Below are 11 crystals that contain scandium with their elastic constant C44, maximum zone-centre phonon frequency without LO shift and shear modulus. All values come from SevenNet-0 calculations run in SevenNet.

```
crystal    structure  C44 (GPa)  max. phonon at Γ, no LO shift (cm⁻¹)  shear modulus (GPa)
ScAl3O6           R3        104                                 695.8               106.72
Sc2InN3        P-3m1         75                                 569.1                84.39
LuScAl2O6     P4/mmm         74                                 880.2               104.22
ScFeO3           R3c         71                                 668.6                67.67
Sc4ZnCdO8      F-43m         66                                 627.8                54.27
ScAl2GaN4       P3m1         65                                 780.7                77.59
Sr2ScTaO6     P4/mmm         63                                 771.5                82.39
Sc2Zn2O5    P6_3/mmc         41                                 649.0                48.45
ScAs       rock salt         25                                 153.9                30.27
ScIrSi3         I4mm         21                                 426.1                22.36
ScMn2AlAs       I4mm         20                                 342.2                21.44
```

Sorting by shear modulus roughly sorts by maximum zone-centre phonon frequency without LO shift too: a higher shear modulus mostly goes with a higher maximum zone-centre phonon frequency without LO shift. Sc2InN3 and ScFeO3 break the pattern. Sc2InN3 has the higher shear modulus, 84.39 GPa to 67.67 GPa, but its maximum zone-centre phonon frequency without LO shift is lower, 569.1 cm⁻¹ to 668.6 cm⁻¹. Of all entries, LuScAl2O6 reaches the highest maximum zone-centre phonon frequency without LO shift with 880.2 cm⁻¹, while ScAs stays at 153.9 cm⁻¹, the lowest value listed.